The following table gives Young's modulus and maximum zone-centre phonon frequency without LO shift for each of 12 crystals that contain gallium, as calculated at the MACE-MPA-0+D3(BJ) level in MACE.

```
crystal       structure  Young's modulus (GPa)  max. phonon at Γ, no LO shift (cm⁻¹)
GaSb           wurtzite                     70                                214.03
Ga2In6Te3Se5         Pm                     34                                240.19
Ga2In2SbAs3          Pm                     64                                246.63
Ga3In3TeSe5          Cm                     43                                253.84
Ga2TeSe              Cm                     38                                268.03
GaBSbP             P3m1                    103                                447.34
GaBP2              P3m1                    126                                545.07
Sc2GaInO6         P-3m1                    121                                609.57
GaInO3              R3c                    196                                623.67
Ga4N3Cl3             Cm                     44                                681.87
ScAl2GaO6            R3                    267                                693.91
ZnGa6SiN8            Pm                    250                                857.73
```

- The highest maximum zone-centre phonon frequency without LO shift in the table belongs to ZnGa6SiN8, at 857.73 cm⁻¹, and the lowest to GaSb, at 214.03 cm⁻¹.
- The Young's modulus and the maximum zone-centre phonon frequency without LO shift tend to rise together: a higher Young's modulus usually comes with a higher maximum zone-centre phonon frequency without LO shift.
- Against this trend, GaSb has a higher Young's modulus than Ga2TeSe (70 GPa versus 38 GPa), and still the maximum zone-centre phonon frequency without LO shift of GaSb is lower: 214.03 cm⁻¹ against 268.03 cm⁻¹.
- If the table is split into the 3 crystals that contain selenium and the remainder, the mean maximum zone-centre phonon frequency without LO shift is 254.02 cm⁻¹ in the first group and 546.65 cm⁻¹ in the second.